Calculated density of states near the Fermi level, lattice parameter a and minimum optical phonon frequency of crystals with the half-Heusler structure

Here is what I got for 16 crystals with the half-Heusler structure. The table lists their density of states near the Fermi level, lattice parameter a and minimum optical phonon frequency, all calculated with PBEsol in VASP.

| crystal | DOS within 0.2 eV of the Fermi level (states/eV per atom) | a (Å) | min. optical phonon at Γ (cm⁻¹) |
|---|---|---|---|
| MgInSb | 0.35 | 7.01 | 96.41 |
| InAuBi | 0.60 | 6.78 | 86.33 |
| LiInSn | 0.07 | 6.68 | 149.01 |
| InAuGe | 0.36 | 6.39 | 48.26 |
| MgAgP | 0.05 | 6.04 | 176.73 |
| ZnAlPd | 0.40 | 5.86 | 182.63 |
| ZnPtSi | 0.39 | 5.79 | 192.66 |
| RuWSi | 0.14 | 5.77 | 214.48 |
| AlCuPt | 0.40 | 5.69 | 170.69 |
| LiPtSi | 0.44 | 5.67 | 264.32 |
| AlCuIr | 0.45 | 5.63 | 179.50 |
| PtRhSi | 0.32 | 5.60 | 212.97 |
| ZnCuP | 0.06 | 5.60 | 122.37 |
| AlGaCo | 0.64 | 5.59 | 217.28 |
| ZnAlCo | 0.54 | 5.57 | 216.88 |
| NiCuSi | 0.48 | 5.37 | 230.40 |

As a rough trend, the entries with a higher minimum optical phonon frequency have a smaller lattice parameter a. I'd point to ZnPtSi and ZnCuP as one exception. The minimum optical phonon frequency is 192.66 cm⁻¹ for ZnPtSi and 122.37 cm⁻¹ for ZnCuP, while the lattice parameter a is 5.79 Å for ZnPtSi and 5.60 Å for ZnCuP, so the lattice parameter a of ZnPtSi is larger despite its higher minimum optical phonon frequency. Of all the entries, MgInSb comes out with the largest lattice parameter a (7.01 Å), while the smallest lattice parameter a belongs to NiCuSi (5.37 Å).